This table holds calculated values for 8 crystals that contain silver. It gives their volume per atom and formation energy. PBE+D3(BJ) in VASP was used.

| crystal | structure | volume per atom (Å³) | formation energy (eV/atom) |
|---|---|---|---|
| Ag3AuI4 | P3m1 | 30.69 | -0.3126 |
| LuAgTeSe | R3m | 24.78 | -0.9586 |
| AgSbBr2F2 | P4mm | 21.13 | -1.2836 |
| InAg2Sn | P2/m | 20.85 | 0.0179 |
| AgBiNF | P3m1 | 18.31 | 0.0861 |
| Ag3Au | P6_3/mmc | 16.98 | -0.0357 |
| YAgNF | P3m1 | 16.73 | -1.0057 |
| Ag2SiPbO4 | Pmmm | 12.65 | -0.8441 |

The volume per atom is largest for Ag3AuI4 (30.69 Å³) and smallest for Ag2SiPbO4 (12.65 Å³). The formation energy and the volume per atom show no clear relation in this table.